Crystals that contain lanthanum: volume per atom and formation energy

Here we list volume per atom and formation energy for 10 crystals that contain lanthanum. The calculations used SevenNet-0 and were run in SevenNet.

```
crystal,volume per atom (Å³),formation energy (eV/atom)
SrLiLaTi3O9 (P3m1),12.116,-3.0955
La2MgTiO6 (P2_1/c),12.515,-3.3104
La2LuAlO6 (P4/mmm),13.084,-3.2405
LaScO3 (R3c),13.811,-3.5602
La2AlBiO6 (R-3),14.250,-2.7271
La2YNbO7 (Ama2),14.626,-3.3220
La2ScBiO6 (R3),15.846,-2.9152
La2Ga5In5Ni (I-4m2),23.792,-0.3209
LaScSi (I4/mmm),25.460,-0.6437
La2FeMoSn2 (P-4m2),25.489,-0.3156
```

Sorting by volume per atom roughly sorts by formation energy too. Crystals with a larger volume per atom mostly have a higher formation energy. One exception is LaScO3. It has a larger volume per atom than SrLiLaTi3O9 (13.811 Å³ against 12.116 Å³), but its formation energy is lower (-3.5602 eV/atom against -3.0955 eV/atom).